Values: minimum direct gaps of 10 crystals that contain cadmium, obtained from r2SCAN calculations run in GPAW 26.7.0. The crystal structures were relaxed beforehand with PBE. Unlike the other columns, the mean atomic mass is fixed by the formula.

| crystal | mean atomic mass (u) | minimum direct gap (eV) |
|---|---|---|
| Ga2CdTe4 (I-4) | 108.9 | 1.5 |
| ZnCdSe2 (P-4m2) | 83.9 | 1.2 |
| HfCdO3 (C2/m) | 67.8 | 3.2 |
| HfCd2SiN4 (Pc) | 60.9 | 2.0 |
| GaCdS2Cl (P2/m) | 56.3 | 1.1 |
| ZnCdO2 (R3m) | 52.4 | 0.3 |
| ZnCdO2 (Pmc2_1) | 52.4 | 0.4 |
| CdCo4HgO8 (F-43m) | 48.3 | 1.4 |
| Li2ZnCdP2 (R3m) | 42.3 | 1.3 |
| MgCdCo4O8 (F-43m) | 35.7 | 1.5 |

In this table, mean atomic mass and minimum direct gap show no clear relation. Averaged over the 4 crystals that contain zinc, the minimum direct gap is 0.8 eV, against 1.8 eV for the remainder.